Computed density of states near the Fermi level, defect formation energy, outward shift of the neighbours and maximum shift of a host atom of point defects in crystals that contain copper

The following table summarizes calculated density of states near the Fermi level, defect formation energy, outward shift of the neighbours and maximum shift of a host atom for 6 point defects in crystals that contain copper. The calculations employed r2SCAN as implemented in VASP 6.6.1.

| crystal | crystal structure | defect | DOS within 0.4 eV of the Fermi level (states/eV per atom) | defect formation energy (eV) | mean outward shift of neighbours (Å) | max. shift of a host atom (Å) |
|---|---|---|---|---|---|---|
| Mg3CuO4 | Pm-3m | Cu vacancy, cell of 31 atoms | 0.16 | 0.68 | 0.176 | 0.18 |
| NiCuSe2 | P3m1 | Se-on-Cu antisite (site 1 of 3), cell of 36 atoms | 0.52 | 1.34 | 0.130 | 0.41 |
| Al4CuPt | I422 | Al-on-Pt antisite, cell of 24 atoms | 0.34 | 2.56 | 0.027 | 0.11 |
| Ta2Cu3Ag | P3m1 | Ag-on-Ta antisite (next to 6 Cu and 6 Ta), cell of 24 atoms | 0.53 | 0.64 | -0.002 | 0.08 |
| AlCu | C2/m | Cu vacancy (site 1 of 3), cell of 29 atoms | 0.20 | 0.69 | -0.055 | 0.14 |
| Cu3Ag | Cu3Au type | Cu-on-Ag antisite, cell of 32 atoms | 0.30 | -0.38 | -0.062 | 0.06 |

The outward shift of the neighbours generally follows the maximum shift of a host atom, being larger in crystals whose maximum shift of a host atom is larger. A counterexample is given by the Se-on-Cu antisite in NiCuSe2 and the Cu vacancy in Mg3CuO4. With a maximum shift of a host atom of 0.41 Å, the Se-on-Cu antisite in NiCuSe2 exceeds the Cu vacancy in Mg3CuO4 (0.18 Å) in this respect, but its outward shift of the neighbours, 0.130 Å, is smaller than the 0.176 Å found for the Cu vacancy in Mg3CuO4. The maximum shift of a host atom ranges from 0.06 Å for the Cu-on-Ag antisite in Cu3Ag to 0.41 Å for the Se-on-Cu antisite in NiCuSe2. The energies listed correspond to neutral defects, with the pure elements serving as the reservoir for exchanged atoms.